# A table of defect formation energy and density of states near the Fermi level for point defects in crystals that contain nitrogen

The table below collects the defect formation energy and density of states near the Fermi level for 10 point defects in crystals that contain nitrogen, computed with PBE in GPAW.

```
crystal    crystal structure                                              defect  defect formation energy (eV)  DOS within 0.4 eV of the Fermi level (states/eV per atom)
CaRuN2                   R3m                        Ca vacancy, cell of 27 atoms                         2.190                                                      0.574
HfTi5C3N3                 Pm     N-on-C antisite (site 2 of 3), cell of 24 atoms                        −1.705                                                      0.339
Ta6CN2                 P-31m                   C-on-N antisite, cell of 27 atoms                         0.852                                                      0.331
ScTi3N4                Pm-3m                        Ti vacancy, cell of 31 atoms                         3.612                                                      0.321
Zr4HfC2N3               R-3m                   Hf interstitial, cell of 31 atoms                         8.925                                                      0.294
Zr3CN2                I4/mmm                   N-on-C antisite, cell of 30 atoms                        −1.528                                                      0.276
Ta2Nb2CN3               P3m1                   N-on-C antisite, cell of 32 atoms                        −0.945                                                      0.274
Hf3CN2                 P-3m1  Hf vacancy (next to 3 C and 3 N), cell of 23 atoms                         4.316                                                      0.163
Ta2NbN3                P-6m2                 Nb-on-Ta antisite, cell of 24 atoms                        −0.084                                                      0.087
Al3As3N8                  Pm                    H interstitial, cell of 29 atoms                        −0.964                                                      0.080
```

Of all the crystals here, the Ca vacancy in CaRuN2 gives the highest density of states near the Fermi level, 0.574 states/eV per atom, and the H interstitial in Al3As3N8 the lowest density of states near the Fermi level, 0.080 states/eV per atom. Knowing the density of states near the Fermi level of one of these crystals wouldn't let us guess its defect formation energy with any confidence.

Every defect is neutral. Its energy is for atoms exchanged with the pure elements.